### Calculated elastic constant C13 and Young's modulus for crystals of space group R3m

The table below lists the elastic constant C13 and Young's modulus of 17 crystals of space group R3m, all calculated with SevenNet-0 in SevenNet 0.13.0.

| crystal | C13 (GPa) | Young's modulus (GPa) |
|---|---|---|
| Ti4CrFe2Co | 180.93 | 105.62 |
| HfTaC | 154.54 | 160.32 |
| Ti4CrFe2Cu | 149.17 | 42.36 |
| Si7GeC8 | 94.70 | 294.58 |
| BaZrO2F2 | 86.20 | 71.56 |
| SmYO2F2 | 81.49 | 144.44 |
| Si3Ge | 51.74 | 102.28 |
| YAgTeO | 44.95 | 20.30 |
| MgZn4S5 | 41.41 | 74.25 |
| Si2Sn2Pb | 39.73 | 32.41 |
| Mg2Cd3SeS4 | 34.98 | 37.38 |
| AlGaSbAs | 33.63 | 53.19 |
| Ga3InSb2P2 | 30.45 | 50.12 |
| Sr2ClF3 | 26.39 | 51.42 |
| Cd3PbTe4 | 24.19 | 21.05 |
| LiGaSe2 | 14.78 | 31.76 |
| CsRbCl2O6 | 10.24 | 13.40 |

Ti4CrFe2Co has the highest elastic constant C13 in the table at 180.93 GPa, and CsRbCl2O6 the lowest at 10.24 GPa. Crystals with a higher elastic constant C13 mostly have a higher Young's modulus as well, though not in every case. YAgTeO and Sr2ClF3 go against this. YAgTeO has the higher elastic constant C13 of the two (44.95 GPa against 26.39 GPa), yet its Young's modulus is lower: 20.30 GPa against 51.42 GPa.